**Electron affinity and minimum direct gap across single layers**

This covers 9 single layers. For each one the table gives electron affinity and minimum direct gap, calculated with PBE+D3 in SIESTA 5.4.2. All crystal structures come from an earlier relaxation with PBE+D3(BJ).

| crystal | electron affinity (eV) | minimum direct gap (eV) |
|---|---|---|
| Bi4AsTe4Cl | 4.52 | 0.577 |
| Bi5SbTe8Se | 4.31 | 1.185 |
| InS | 4.28 | 2.039 |
| Bi4Sb2Te9 | 4.21 | 1.153 |
| Bi2Te3 | 4.19 | 1.328 |
| BiSb3Te6 | 4.08 | 0.982 |
| CaCdI4 | 3.85 | 2.702 |
| AlAgCl4 | 2.90 | 3.646 |
| MgSn2O3 | 2.09 | 2.569 |

- For electron affinity, Bi4AsTe4Cl is at the top with 4.52 eV. MgSn2O3 is at the bottom with 2.09 eV.
- If you sort by minimum direct gap, the electron affinity mostly drops as you go. A larger minimum direct gap tends to mean a smaller electron affinity.
- InS and BiSb3Te6 go against this. InS has the larger minimum direct gap of the two (2.039 eV against 0.982 eV), but its electron affinity is larger: 4.28 eV against 4.08 eV.